For 8 crystals of space group P-4m2 we calculated the Young's modulus, band gap and minimum optical phonon frequency with LDA in CP2K. The values are set out in the following table.

| crystal | Young's modulus (GPa) | band gap (eV) | min. optical phonon at Γ (cm⁻¹) |
|---|---|---|---|
| CdHgI4 | 18 | 1.4 | 20.7 |
| InBN2 | 309 | 0.9 | 253.4 |
| In4Sb3P | 63 | 0.0 | 35.2 |
| GePbC2 | 274 | 1.4 | 153.8 |
| ZrTiCo2Sb2 | 214 | 1.0 | 109.4 |
| Al2GaInSb4 | 75 | 0.5 | 41.2 |
| ZrTiCo2As2 | 248 | 1.1 | 144.4 |
| In2PN | 100 | 0.0 | 85.5 |

Sorting by minimum optical phonon frequency and sorting by Young's modulus give identical orders, with no exceptions.